Calculations with PBEsol in GPAW 26.7.0 give the distance to the site's neighbours and change in volume per atom for the 7 point defects in crystals that contain mercury in the table below.

```
crystal     crystal structure                                           defect  mean distance to neighbours (Å)  change in volume (%)
CaHfCu7Hg3                 Pm                                         14.3% Ag                            2.777                  3.35
HgCdTe2                   R3m                                           25% In                            2.866                  2.11
Cd4Hg2SeS5               P3m1                       Bi-doped, cell of 36 atoms                            2.794                  1.90
InHgPt               P4_2/mmc                                           25% Au                            2.828                  1.68
ZnHgSeS                    Cm  25% Au, −3% biaxial strain in the (10-10) plane                            2.511                  1.38
HgS                    P6_3mc                                         16.7% Ga                            2.443                 −1.79
In2Hg                  I4/mmm                                           25% Cd                            3.222                 −3.06
```

Knowing the distance to the site's neighbours of a crystal in this table tells us little about its change in volume per atom. Averaged over the 3 crystals that contain sulfur, the distance to the site's neighbours is 2.583 Å, compared with 2.923 Å for the remaining crystals. The distance to the site's neighbours ranges from 2.443 Å for HgS with 16.7% Ga up to 3.222 Å for In2Hg with 25% Cd.